Calculated elastic constant C11, volume per atom and shear modulus for crystals that contain vanadium

Below are the elastic constant C11, volume per atom and shear modulus of 9 crystals that contain vanadium, all calculated with MACE-MPA-0 using MACE.

\begin{tabular}{lrrr}
\hline
crystal & C11 (GPa) & volume per atom (Å³) & shear modulus (GPa) \\
\hline
Ti2VC3 (I4/mmm) & 560.2 & 9.781 & 199.2 \\
NbVN2 (P-3m1) & 517.6 & 9.934 & 142.5 \\
NbVBC (R3m) & 472.6 & 10.617 & 167.2 \\
NbV2B2C (P-3m1) & 464.5 & 10.410 & 153.3 \\
Ti3V2CN4 (R-3m) & 387.5 & 9.376 & 127.3 \\
Hf2Nb3VN6 (P3m1) & 386.1 & 10.892 & 91.4 \\
TaV3C4 (P-6m2) & 258.8 & 11.429 & 55.0 \\
VRuSi (half-Heusler) & 255.6 & 15.913 & 56.8 \\
VCd2Rh (Heusler) & 105.0 & 17.511 & 32.1 \\
\hline
\end{tabular}

Where the shear modulus is higher, the elastic constant C11 is mostly higher too. Against this trend, NbVBC has an elastic constant C11 of 472.6 GPa, which is lower than the 517.6 GPa of NbVN2, although its shear modulus of 167.2 GPa is higher than the 142.5 GPa of NbVN2.